# Band gaps of crystals that contain oxygen from calculation

Using the unnamed code with DD-RSH-CAM+SOC, we calculated the band gaps of 7 crystals that contain oxygen, and the results are collected in the table. Relaxation of the structures had been done with r2SCAN ahead of these runs. Only the formula is needed for the mean atomic mass, so it is not a result of the calculations.

```
crystal,structure,band gap (eV),mean atomic mass (u)
Al2O3,C2/m,8.85,20
Lu2Si2O7,C2/m,8.70,47
Ba2ZrSnO6,Fm-3m,7.27,58
ScTaO4,P2/c,7.11,48
Lu2O3,C2/m,6.89,80
LuVO4,I4_1/amd,6.08,48
Ba2LaNbO6,C2/m,5.77,60
```

As a rule, though not always, the entries with a higher mean atomic mass show a smaller band gap. Consider Ba2ZrSnO6 and LuVO4. Although the mean atomic mass of Ba2ZrSnO6 is higher (58 u against 48 u), its band gap is larger: 7.27 eV against 6.08 eV. Al2O3 has the largest band gap in the table, at 8.85 eV, and Ba2LaNbO6 the smallest, at 5.77 eV.